The table below lists maximum shift of a host atom, defect formation energy and outward shift of the neighbours for 8 point defects in crystals that contain magnesium. All values are calculated, using r2SCAN in VASP.

```
crystal,crystal structure,defect,max. shift of a host atom (Å),defect formation energy (eV),mean outward shift of neighbours (Å)
MgSiN2,Pna2_1,"Mg vacancy, cell of 31 atoms",0.254,6.54,0.2
LuMg,CsCl type,"Lu vacancy, cell of 31 atoms",0.141,1.54,-0.1
Mg5Te3Se2,C2/m,"Mg vacancy (site 3 of 3), cell of 39 atoms",0.123,3.55,0.1
MgAl2Cu,Cmcm,"Cu vacancy, cell of 31 atoms",0.108,1.36,0.0
MgZn2Cd3O6,P3m1,"Cd vacancy (site 3 of 3), cell of 35 atoms",0.099,5.48,0.0
Mg2Sc,P6_3/mmc,"Mg vacancy, cell of 23 atoms",0.040,1.33,0.0
MgZnSe2,R-3m,"Mg-on-Zn antisite, cell of 28 atoms",0.038,-1.92,0.0
MgTaNbO6,P4_2nm,"Ta-on-Nb antisite, cell of 36 atoms",0.004,-0.68,0.0
```

If you sort by defect formation energy, the maximum shift of a host atom mostly rises along with it. A higher defect formation energy tends to mean a larger maximum shift of a host atom. The Lu vacancy in LuMg and the Cd vacancy in MgZn2Cd3O6 are a counterexample. With 5.48 eV against 1.54 eV, the Cd vacancy in MgZn2Cd3O6 has the higher defect formation energy. But its maximum shift of a host atom is smaller: 0.099 Å, against 0.141 Å for the Lu vacancy in LuMg. For defect formation energy, the Mg vacancy in MgSiN2 is at the top with 6.54 eV. The Mg-on-Zn antisite in MgZnSe2 is at the bottom with -1.92 eV. For the defects: they are neutral, and atoms go to or come from the pure elements.